Crystals that contain arsenic: maximum atomic spin moment and volume per atom

For 12 crystals that contain arsenic we have calculated the maximum atomic spin moment and volume per atom with PBE, using VASP, and the results are collected in the following table. One column stands apart: the mean atomic mass is fixed by the formula and is not a result of the calculations. It should be kept in mind that such calculations say nothing about whether each of these crystals can actually be made. Some of them exist only on paper.

| crystal | structure | max. spin moment of an atom (μB) | volume per atom (Å³) | mean atomic mass (u) |
|---|---|---|---|---|
| MnAs2O6 | P-31m | 4.5 | 10.88 | 33.42 |
| MgCo6As3P | P-6m2 | 0.0 | 12.53 | 57.60 |
| SrFeReAsO6 | R3 | 3.5 | 13.33 | 50.06 |
| Y2Ni12As7 | P-6 | 0.0 | 13.93 | 66.98 |
| Mn2Cu2SbAs | P4mm | 2.2 | 15.25 | 72.27 |
| SrCo2AsP | Pmmn | 0.6 | 17.50 | 62.28 |
| Sc2CrAsP | Pnma | 2.4 | 17.65 | 49.56 |
| Li7MnAs4 | P-42m | 2.4 | 19.00 | 33.60 |
| BaNi2AsP | P4mm | 0.2 | 19.47 | 72.12 |
| NdPd2As2 | I4/mmm | 3.1 | 19.56 | 101.38 |
| LaMnAs | Amm2 | 3.3 | 22.70 | 89.59 |
| Ba2MnAsP | Cmc2_1 | 4.0 | 30.26 | 87.10 |

Crystals with a larger volume per atom tend to have a higher mean atomic mass as well, though the rule is not without exceptions. One departure from the rule is found in Li7MnAs4, whose volume per atom of 19.00 Å³ is larger than the 13.93 Å³ of Y2Ni12As7, while its mean atomic mass of 33.60 u is lower than the 66.98 u of Y2Ni12As7. In volume per atom, BaNi2AsP and NdPd2As2 are almost alike, at 19.47 Å³ and 19.56 Å³. In mean atomic mass they are not: BaNi2AsP has 72.12 u, NdPd2As2 has 101.38 u.